**Computed transverse speed of sound and elastic constant C11 of crystals that contain zirconium**

We run PBE calculations in Quantum ESPRESSO on 13 crystals that contain zirconium and collect their transverse speed of sound and elastic constant C11 in the table below.

```
crystal           structure  transverse speed of sound (km/s)  C11 (GPa)
Zr2CN                P4/mmm                              5.02        464
ZrC               rock salt                              4.99        462
Zr3NbN4               Pm-3m                              4.46        578
ZrHfN2               P4/mmm                              3.84        455
Ba2ZrPbO6            P4/mmm                              3.26        227
Ba2ZrPbO6             Fm-3m                              3.22        234
PbZrO3     cubic perovskite                              3.15        292
ZrSnPb2O6            P4/mmm                              3.06        257
ZrHfPb2O6            P4/mmm                              3.03        263
ZrIr3            Cu3Au type                              2.94        405
ZrC             zinc blende                              2.66        175
ZrCdO3                  R32                              2.49        208
ZrIrSi3                I4mm                              2.11        182
```

The elastic constant C11 runs from 175 GPa for ZrC (zinc blende) up to 578 GPa for Zr3NbN4. When the transverse speed of sound goes up, the elastic constant C11 mostly goes up with it. One exception shows up with Ba2ZrPbO6 (P4/mmm) and ZrIr3: Ba2ZrPbO6 (P4/mmm) has the higher transverse speed of sound (3.26 km/s against 2.94 km/s), and still its elastic constant C11 is lower, 227 GPa against 405 GPa. Group the 3 crystals that contain nitrogen together, and their mean elastic constant C11 comes to 499 GPa. The rest come to 270 GPa.